The following table contains the substitution energy, density of states near the Fermi level and change in volume per atom of 7 point defects in crystals that contain niobium. None of the values are measured. They were obtained from calculations with PBEsol in the unnamed code.

```
crystal   crystal structure                      defect  substitution energy (eV)  DOS within 0.4 eV of the Fermi level (states/eV per atom)  change in volume (%)
Nb                      bcc  Zn-doped, cell of 32 atoms                       0.1                                                       1.30                -0.701
Nb3Sn                 Pm-3n  Mo-doped, cell of 32 atoms                       0.1                                                       1.13                -0.458
NbIr                 P4/mmm  Zr-doped, cell of 32 atoms                      -0.3                                                       0.83                 0.664
Ta2Nb2C3                R3m   V-doped, cell of 28 atoms                       0.4                                                       0.38                -1.029
NbPt2Si3             Pmc2_1  Ta-doped, cell of 24 atoms                       0.3                                                       0.30                -0.042
Nb4N5                  I4/m   C-doped, cell of 36 atoms                       1.8                                                       0.24                 0.369
TaNb4N5               P-6m2  Mo-doped, cell of 40 atoms                       1.2                                                       0.10                -0.374
```

The highest substitution energy in the table belongs to C-doped Nb4N5 (1.8 eV), while Zr-doped NbIr has the lowest (-0.3 eV). As a rule, though not without exceptions, the crystals whose density of states near the Fermi level is higher are those whose substitution energy is lower. Not every pair follows this rule. With 1.30 states/eV per atom against 0.83 states/eV per atom, Zn-doped Nb has a higher density of states near the Fermi level than Zr-doped NbIr, but its substitution energy is higher: 0.1 eV compared with -0.3 eV.

Defect energies here refer to neutral defects and to atoms exchanged with the pure elements.